Films that contain copper and their electron affinity, surface energy and minimum direct gap

The table below lists the electron affinity, surface energy and minimum direct gap of 15 films that contain copper, as calculated with PBE in CP2K.

| crystal | crystal structure | film | electron affinity (eV) | surface energy (J/m²) | minimum direct gap (eV) |
|---|---|---|---|---|---|
| CuAgBr2(11-20) | R3m | 6.3 Å | 3.90 | 0.0 | 1.67 |
| YCuTeO(11-20) | P3m1 | 4.0 Å | 2.46 | 0.2 | 2.20 |
| CuAgAs2Te2(100) | Pmn2_1 | 6.5 Å | 3.93 | 0.2 | 0.78 |
| CuInS2(110) | I-42d | 3.9 Å | 4.13 | 0.3 | 1.36 |
| GaCuS2(110) | I-42d | 7.6 Å | 4.11 | 0.4 | 1.25 |
| AlCuS2(110) | I-42d | 5.7 Å | 4.46 | 0.5 | 1.39 |
| InCuO2(11-20) | R3m | 3.5 Å | 4.34 | 0.5 | 0.97 |
| ScCuS2(11-20) | P3m1 | 7.4 Å | 3.59 | 0.6 | 1.48 |
| Cu2O(111) | Pn-3m | 9.9 Å | 4.40 | 0.7 | 0.48 |
| AlInCu2O4(010) | C2/m | 6.2 Å | 4.40 | 0.8 | 0.33 |
| LaCuO2(11-20) | R-3m | 5.7 Å | 1.56 | 0.8 | 1.88 |
| ScInCu2O4(11-20) | P-3m1 | 6.6 Å | 4.18 | 0.8 | 0.44 |
| YCuO2(11-20) | R-3m | 5.3 Å | 1.91 | 1.0 | 1.94 |
| CuScO2(11-20) | P6_3/mmc | 4.9 Å | 2.24 | 1.1 | 1.98 |
| CaZrCu2Sn2(11-20) | R3m | 4.5 Å | 3.43 | 1.1 | 0.39 |

- As the minimum direct gap increases, the electron affinity mostly decreases.
- Not every pair follows this pattern. For AlCuS2(110) the minimum direct gap is 1.39 eV and for CaZrCu2Sn2(11-20) it is 0.39 eV, so AlCuS2(110) has the larger minimum direct gap, yet the electron affinity of AlCuS2(110), 4.46 eV, is larger than the 3.43 eV of CaZrCu2Sn2(11-20).
- Of the crystals listed, YCuTeO(11-20) has the largest minimum direct gap, 2.20 eV, and AlInCu2O4(010) the smallest, 0.33 eV.
- Separating the 4 crystals that contain indium from the others gives mean minimum direct gaps of 0.78 eV and 1.40 eV, respectively.